We calculated formation energy and density for 9 crystals of space group P4/mmm that contain sulfur. The method was PBE. The program was Quantum ESPRESSO. The results are listed below. The column of mean atomic mass comes from the chemical formula alone.

```
crystal    formation energy (eV/atom)  mean atomic mass (u)  density (g/cm³)
ScMn2CuS4                     -0.5375                  43.3            4.473
TiPbSO2                       -1.7272                  63.8            6.746
GeSnTeS                       -0.0932                  87.8            5.396
GePbSeS                       -0.2785                  97.7            6.370
CdPbSeS                       -0.4456                 107.7            7.020
SnPb3S4                       -0.5175                 108.6            6.775
SnPb3TeS3                     -0.4476                 120.5            6.985
SnPbTeS                       -0.3446                 121.4            6.627
SnPb3Te3S                     -0.3579                 144.4            7.250
```

The density ranges from 4.473 g/cm³ for ScMn2CuS4 to 7.250 g/cm³ for SnPb3Te3S. A higher mean atomic mass tends to go with a higher density. SnPbTeS and CdPbSeS are one exception to this. The mean atomic mass of SnPbTeS is higher (121.4 u against 107.7 u). Its density is lower (6.627 g/cm³ against 7.020 g/cm³). Compared with CdPbSeS, the crystal SnPbTeS has heavier atoms and a lower density. More room per atom explains this. The volumes per atom are 30.4 Å³ for SnPbTeS and 25.5 Å³ for CdPbSeS.